The table lists the band gaps of 7 crystals that contain arsenic, calculated with PBEsol+D3(BJ) in GPAW 26.7.0. Input structures were relaxed with PBEsol in a separate step. Unlike the other columns, the mean atomic mass follows from the chemical formula rather than from calculation.

| crystal | structure | band gap (eV) | mean atomic mass (u) |
|---|---|---|---|
| GePbAs2 | R3m | 0.0 | 107 |
| SrSn2As2 | R-3m | 0.0 | 95 |
| In6AsP5 | Pm | 0.4 | 77 |
| GaAs | Pa-3 | 0.0 | 72 |
| Cs3As2Cl9 | P-3m1 | 2.4 | 62 |
| Ga2AsP | P3m1 | 0.9 | 61 |
| Ga3AsP2 | P3m1 | 1.2 | 58 |

Crystals with a larger band gap tend to have a lower mean atomic mass. In6AsP5 deviates from this trend: its band gap (0.4 eV) exceeds that of GaAs (0.0 eV), yet its mean atomic mass (77 u) is higher than that of GaAs (72 u).